Calculated effective hole mass and formation energy for crystals of space group Pmmm

For 12 crystals of space group Pmmm, effective hole mass and formation energy were computed using PBE in CP2K, and the results are collected below. No calculation lies behind the mean atomic mass. It is fixed by the composition in the formula.

```
crystal         mean atomic mass (u)  hole mass (mₑ)  formation energy (eV/atom)
Hf2SiGeO8                      48.81             2.3                       -2.64
HfTiO4                         48.39             2.2                       -3.27
HfSi2SnO8                      40.11             2.0                       -2.29
Hf4TiSiGeSnO16                 51.55             1.8                       -2.81
SiGeSn2O8                      38.84             1.6                       -1.69
BaSrTiSnO6                     48.75             1.1                       -2.57
CsPbICl2                      107.58             1.1                       -1.42
CsPbIBr2                      125.36             0.8                       -1.31
LiInS2                         46.47             0.5                       -0.59
Sr2Zr2Se3O3                    64.26             0.5                       -2.13
Sc6AlInN8                      32.72             0.4                       -1.56
Cs2Pb2I3Br3                   130.06             0.1                       -1.29
```

Between Cs2Pb2I3Br3 (0.1 mₑ) and Hf2SiGeO8 (2.3 mₑ) lies the whole spread of effective hole mass in this table. Sorting by effective hole mass puts the crystals roughly, but not strictly, in order of falling formation energy.

Compare CsPbICl2 with Sr2Zr2Se3O3. The effective hole mass of CsPbICl2 is 1.1 mₑ, that of Sr2Zr2Se3O3 0.5 mₑ, and yet the formation energy of CsPbICl2 (-1.42 eV/atom) is higher than that of Sr2Zr2Se3O3 (-2.13 eV/atom). A further exception: CsPbIBr2 has the larger effective hole mass (0.8 mₑ against 0.4 mₑ for Sc6AlInN8), but its formation energy (-1.31 eV/atom) is higher than the -1.56 eV/atom of Sc6AlInN8.